### Crystals that contain niobium: volume per atom and density

Calculations with PBE+D3(BJ) in the unnamed plane-wave code gave the volume per atom and density of 10 crystals that contain niobium, which are listed here. Unlike the other columns, the mean atomic mass follows directly from the formula.

| crystal | structure | volume per atom (Å³) | density (g/cm³) | mean atomic mass (u) |
|---|---|---|---|---|
| LiNbO3 | R-3 | 11.1 | 4.44 | 30 |
| LiNbO3 | R3c | 10.6 | 4.65 | 30 |
| SrHfNbO6 | F-43m | 14.7 | 5.72 | 51 |
| NbSi2 | P6_222 | 14.2 | 5.80 | 50 |
| NaSrHfNbO6 | F-43m | 13.3 | 5.99 | 48 |
| KSrHfNbO6 | F-43m | 13.5 | 6.09 | 49 |
| NbH2 | CdI2 type | 8.6 | 6.12 | 32 |
| NbP | I4_1md | 15.5 | 6.65 | 62 |
| NbAs | I4_1md | 17.1 | 8.15 | 84 |
| Nb3Sn | Pm-3n | 18.1 | 9.10 | 99 |

Nb3Sn shows the largest volume per atom, 18.1 Å³, while NbH2 shows the smallest volume per atom, 8.6 Å³. As a rule, though with exceptions, the crystals with a larger volume per atom also have a higher mean atomic mass. The tendency does not hold for LiNbO3 (R-3) and NbH2. The volume per atom of LiNbO3 (R-3) is larger, 11.1 Å³ against 8.6 Å³, but its mean atomic mass, 30 u, is lower than that of NbH2, 32 u.

These calculations do not establish whether all of the crystals can be made. Some of them exist only on paper.